# Data: maximum shift of a host atom and density of states near the Fermi level of point defects in crystals that contain tin

Calculated maximum shift of a host atom and density of states near the Fermi level of 7 point defects in crystals that contain tin are given below. Method: PBE+D3(BJ). Program: unnamed code.

| crystal | crystal structure | defect | max. shift of a host atom (Å) | DOS within 0.4 eV of the Fermi level (states/eV per atom) |
|---|---|---|---|---|
| TaSnSe4 | P2/m | Ta vacancy, cell of 23 atoms | 0.709 | 0.38 |
| PtSnTe4 | P2/m | Te vacancy (next to 2 Pt and 1 Sn), cell of 23 atoms | 0.567 | 0.42 |
| Hf3Sn3Te4Se2S6 | P3 | Se interstitial, cell of 37 atoms | 0.340 | 0.20 |
| TaSnS4 | P2/m | Ta-on-Sn antisite, cell of 24 atoms | 0.176 | 0.30 |
| Pt2SnSe6 | R-3 | Sn-on-Se antisite, cell of 36 atoms | 0.153 | 0.24 |
| NbSn2Se2S4 | P3m1 | S-on-Se antisite (next to 3 Nb), cell of 36 atoms | 0.055 | 0.26 |
| SnO | P4/nmm | O vacancy, +0.5% biaxial strain in the (001) plane, cell of 31 atoms | 0.042 | 0.05 |

Maximum shift of a host atom ranges from 0.042 Å for the O vacancy in SnO to 0.709 Å for the Ta vacancy in TaSnSe4. In most cases, the larger the maximum shift of a host atom, the higher the density of states near the Fermi level. The Se interstitial in Hf3Sn3Te4Se2S6 and the S-on-Se antisite in NbSn2Se2S4 depart from this. The maximum shift of a host atom of the Se interstitial in Hf3Sn3Te4Se2S6 is larger (0.340 Å against 0.055 Å), but its density of states near the Fermi level is lower (0.20 states/eV per atom against 0.26 states/eV per atom).